Calculated with MACE-MPA-0 in MACE 0.3.16, the lattice parameter a, elastic constant C11 and maximum zone-centre phonon frequency without LO shift of 14 crystals of space group P-3m1 that contain nitrogen are listed here. Not all of these crystals are necessarily possible to make, which these calculations cannot show, and some exist only on paper.

| crystal | a (Å) | C11 (GPa) | max. phonon at Γ, no LO shift (cm⁻¹) |
|---|---|---|---|
| Hf2TaC2N | 3.201 | 577 | 593.4 |
| Ti2NbCN2 | 3.045 | 518 | 631.8 |
| Nb6CN2 | 3.128 | 399 | 592.8 |
| Ti2MoCN2 | 3.019 | 420 | 643.9 |
| HfMoN2 | 3.041 | 364 | 470.6 |
| TiNb2CN2 | 3.137 | 463 | 506.3 |
| ZrMoN2 | 3.039 | 376 | 478.0 |
| Hf4W2BN | 3.134 | 165 | 448.0 |
| WMoN2 | 2.820 | 727 | 632.5 |
| Hf3Nb2MoN6 | 3.183 | 399 | 497.1 |
| Zr3HfCr2N6 | 3.119 | 358 | 456.0 |
| Nb2SiN3 | 2.896 | 490 | 604.4 |
| HfTa2N3 | 3.191 | 398 | 500.3 |
| Hf8Al2C3N3 | 3.235 | 361 | 518.8 |

As a rule, though not in every case, the crystals with a higher maximum zone-centre phonon frequency without LO shift also have a higher elastic constant C11. An exception is Ti2MoCN2. Its maximum zone-centre phonon frequency without LO shift, 643.9 cm⁻¹, is higher than that of Hf2TaC2N, 593.4 cm⁻¹, but its elastic constant C11, 420 GPa, is lower than the 577 GPa of Hf2TaC2N. The 7 crystals that contain hafnium have a mean maximum zone-centre phonon frequency without LO shift of 497.7 cm⁻¹, the others one of 584.2 cm⁻¹. The maximum zone-centre phonon frequency without LO shift is highest for Ti2MoCN2 and lowest for Hf4W2BN.